Using SevenNet with SevenNet-l3i5, the Debye temperature and Poisson's ratio were calculated for 6 crystals of space group Pmmn, and the table below gives the values.

```
crystal    elastic Debye temperature (K)  Poisson's ratio
TaNbC2                             568.5           0.2787
Ta3AgO8                            218.7           0.3750
NiPd                               356.2           0.3397
CoPdSi2                            315.2           0.3404
Ni3Pd                              342.9           0.3730
Hf2SiSnO8                          551.3           0.2831
```

In most cases, a crystal with a higher Debye temperature has a lower Poisson's ratio. Against this trend, Ni3Pd has a higher Debye temperature than CoPdSi2 (342.9 K and 315.2 K), but a Poisson's ratio that is higher, 0.3730 as opposed to 0.3404. At one end of the range lies Ta3AgO8, with a Poisson's ratio of 0.3750. At the other lies TaNbC2, with 0.2787.